The table below gives the change in volume per atom and distance to the site's neighbours for 10 point defects in crystals that contain carbon. All numbers come from MACE-MPA-0 calculations run in MACE 0.3.16.

| crystal | crystal structure | defect | change in volume (%) | mean distance to neighbours (Å) |
|---|---|---|---|---|
| Ti2SnC | P6_3/mmc | 12.5% B, +1.6% biaxial strain in the (0001) plane | 0.2 | 2.2018 |
| AlW3C2 | P6_3/mmc | 16.7% In | 1.2 | 2.9419 |
| Ti2CN | R-3m | 25% O | 0.6 | 2.1896 |
| VC | rock salt | P-doped, cell of 32 atoms | 2.7 | 2.2485 |
| Zr6CN5 | P2/m | P-doped, cell of 24 atoms | 3.4 | 2.4606 |
| Nb2CO | P-62m | 16.7% Hf | 2.8 | 2.2266 |
| Zr3Ta2C5 | R-3m | 5% N | −0.5 | 2.3197 |
| Al6C3N2 | R-3m | Zn-doped, cell of 44 atoms | 0.2 | 2.1167 |
| Ge3C | P2/m | 25% P | 5.6 | 1.8720 |
| ZrHf3C2N2 | P4mm | B-doped, cell of 32 atoms | 0.8 | 2.3335 |

The largest distance to the site's neighbours in the table belongs to AlW3C2 with 16.7% In (2.9419 Å). The smallest distance to the site's neighbours belongs to Ge3C with 25% P (1.8720 Å). In this table, the change in volume per atom and the distance to the site's neighbours are not clearly related.